The following table gives mean nearest-neighbour distance, formation energy and effective hole mass for 6 crystals that contain silicon, as calculated by GPAW at the SCAN level. Unlike the other columns, mean atomic mass does not come from the calculations but from the formula.

| crystal | structure | mean nearest-neighbour distance (Å) | mean atomic mass (u) | formation energy (eV/atom) | hole mass (mₑ) |
|---|---|---|---|---|---|
| SiGe | zinc blende | 2.4005 | 50 | 0.03 | 0.160 |
| SiC | wurtzite | 1.8846 | 20 | −0.30 | 0.686 |
| SiC | zinc blende | 1.8884 | 20 | −0.31 | 0.473 |
| TiNiSi | half-Heusler | 2.3942 | 45 | −0.85 | 1.039 |
| HfNiSi | half-Heusler | 2.4802 | 88 | −0.88 | 0.676 |
| Tl2SiF6 | Fm-3m | 1.9965 | 61 | −2.79 | 1.173 |

Effective hole mass ranges from 0.160 mₑ for SiGe to 1.173 mₑ for Tl2SiF6. A higher formation energy mostly goes with a smaller effective hole mass. SiC (wurtzite) and SiC (zinc blende) do not follow this tendency. The formation energy of SiC (wurtzite) is higher (−0.30 eV/atom vs. −0.31 eV/atom), yet its effective hole mass is larger than that of SiC (zinc blende) (0.686 mₑ vs. 0.473 mₑ).